## Maximum atomic spin moment and lattice parameter a across crystals of space group Imma that contain oxygen

Logged here are 11 crystals of space group Imma that contain oxygen with their maximum atomic spin moment and lattice parameter a, computed at the PBE level using the unnamed code.

```
crystal   max. spin moment of an atom (μB)  a (Å)
GaFe2O4                               3.30  5.833
Co2SnO4                               2.51  6.016
Co2PtO4                               2.39  5.811
TaCo2O4                               2.24  5.951
Co2RuO4                               2.15  5.557
TiZnNiO4                              1.52  5.962
ZnFeNiO4                              1.30  5.804
SrRuO3                                1.05  5.566
RuPbO3                                0.89  5.615
ZnCoNiO4                              0.85  5.732
CuSnO2                                0.43  5.414
```

Lattice parameter a runs from 5.414 Å for CuSnO2 up to 6.016 Å for Co2SnO4. By and large, the maximum atomic spin moment rises with the lattice parameter a. Crystals whose lattice parameter a is larger tend to have a maximum atomic spin moment that is larger. It does not hold for TiZnNiO4 against Co2PtO4: lattice parameter a 5.962 Å against 5.811 Å, but maximum atomic spin moment 1.52 μB against 2.39 μB, so the maximum atomic spin moment of TiZnNiO4 is smaller. A further case: ZnCoNiO4 has a larger lattice parameter a than Co2RuO4 (5.732 Å as opposed to 5.557 Å), and yet the maximum atomic spin moment of ZnCoNiO4, 0.85 μB, is smaller than that of Co2RuO4, 2.15 μB. Taking only the 3 crystals that contain ruthenium gives a mean lattice parameter a of 5.579 Å. The rest of the table gives 5.815 Å.